**Calculated maximum gap near the Fermi level and outward shift of the neighbours of point defects in crystals that contain tellurium**

Using rVV10 in the unnamed plane-wave code, the maximum gap near the Fermi level and outward shift of the neighbours were calculated for 8 point defects in crystals that contain tellurium, and these values make up the table below.

| crystal | crystal structure | defect | max. gap near the Fermi level (eV) | mean outward shift of neighbours (Å) |
|---|---|---|---|---|
| PbBi2Te4 | R-3m | Pb-on-Te antisite (3-fold site), cell of 28 atoms | 0.25 | -0.07 |
| GeBi2Sb2Te7 | P3m1 | Sb-on-Te antisite (site 5 of 7), cell of 36 atoms | 0.30 | -0.08 |
| Ge2Sb2Te5 | P-3m1 | Ge-on-Sb antisite, cell of 36 atoms | 0.37 | -0.04 |
| WMo3Te8 | P-6m2 | Te vacancy (site 1 of 4), cell of 35 atoms | 0.38 | 0.48 |
| PbAs2Te2Se2 | R-3m | As vacancy, cell of 27 atoms | 0.47 | 0.01 |
| ThTe2I2 | C2/m | Th vacancy, cell of 29 atoms | 0.61 | -0.18 |
| GeSb2Te2Se2 | – | Sb-on-Ge antisite, sheet, cell of 28 atoms | 0.65 | 0.07 |
| W4Te7Se | Cm | Se-on-Te antisite (site 3 of 7), cell of 24 atoms | 0.70 | -0.06 |

Of all the crystals in the table, the Te vacancy in WMo3Te8 has the largest outward shift of the neighbours at 0.48 Å, while the Th vacancy in ThTe2I2 has the smallest outward shift of the neighbours at -0.18 Å. Comparing the maximum gap near the Fermi level with the outward shift of the neighbours, no clear relation between the two can be seen for these crystals.